Films with (110) faces: electron affinity and minimum direct gap

For 7 films with (110) faces, electron affinity and minimum direct gap were computed with VASP at the r2SCAN+D3(BJ) level and are collected below. Geometry relaxation had been carried out with PBEsol before these calculations.

| crystal | crystal structure | film | electron affinity (eV) | minimum direct gap (eV) |
|---|---|---|---|---|
| SiO2(110) | C222_1 | 13.1 Å | 4.64 | 2.60 |
| CdCN2(110) | I-42d | 3.4 Å | 2.69 | 3.56 |
| BP(110) | zinc blende | 16.0 Å | 5.05 | 1.77 |
| BAs(110) | – | 12 Å, As at the surface | 4.89 | 1.54 |
| AlP(110) | zinc blende | 11.6 Å | 4.45 | 1.99 |
| InN(110) | zinc blende | 8.8 Å | 4.73 | 0.69 |
| CaCl2(110) | fluorite | 11.7 Å | 1.46 | 5.14 |

The largest minimum direct gap in the table belongs to CaCl2(110) (5.14 eV), the smallest to InN(110) (0.69 eV). In general, minimum direct gap falls as electron affinity rises in this set. For BP(110) and InN(110), the trend is reversed: 5.05 eV against 4.73 eV in electron affinity, but 1.77 eV against 0.69 eV in minimum direct gap, so the minimum direct gap of BP(110) is larger. For SiO2(110) and InN(110), the electron affinities almost coincide at 4.64 eV and 4.73 eV, while the minimum direct gaps are 2.60 eV and 0.69 eV.